**The band gap and effective electron mass of crystals that contain rubidium compared**

In the table that follows, each of 13 crystals that contain rubidium is listed with its band gap and effective electron mass, as calculated in VASP with mBJ. The calculations were done on structures relaxed beforehand with a separate method, PBEsol.

| crystal | structure | band gap (eV) | electron mass (mₑ) |
|---|---|---|---|
| RbK2TaO8 | I-4 | 5.5 | 5.6 |
| Rb3Ca2Cl7 | I4/mmm | 6.7 | 1.0 |
| RbLuTe2 | I4/mcm | 2.4 | 0.9 |
| CsRbF2 | P4/mmm | 8.2 | 0.7 |
| RbK2Ta3B2O12 | Amm2 | 4.1 | 0.7 |
| Rb2KTa3B2O12 | Amm2 | 4.0 | 0.7 |
| Rb3Ta3B2O12 | P-62m | 4.0 | 0.7 |
| RbH | rock salt | 5.5 | 0.6 |
| Rb2GaInSe4 | I-42m | 3.0 | 0.5 |
| CsRbPtI6 | F-43m | 0.9 | 0.4 |
| CsRbSnI6 | F-43m | 0.6 | 0.3 |
| CsRbPb2I6 | P4/mmm | 1.8 | 0.2 |
| CsRbSn2I6 | P4/mmm | 0.5 | 0.1 |

Broadly speaking, the crystals with a larger band gap are also those with a larger effective electron mass, though the link is a tendency rather than a rule. RbH and RbLuTe2 go against this tendency. RbH has the larger band gap (5.5 eV against 2.4 eV), yet its effective electron mass is smaller: 0.6 mₑ against 0.9 mₑ. The 3 crystals that contain potassium have a mean effective electron mass of 2.3 mₑ, while the others average 0.5 mₑ.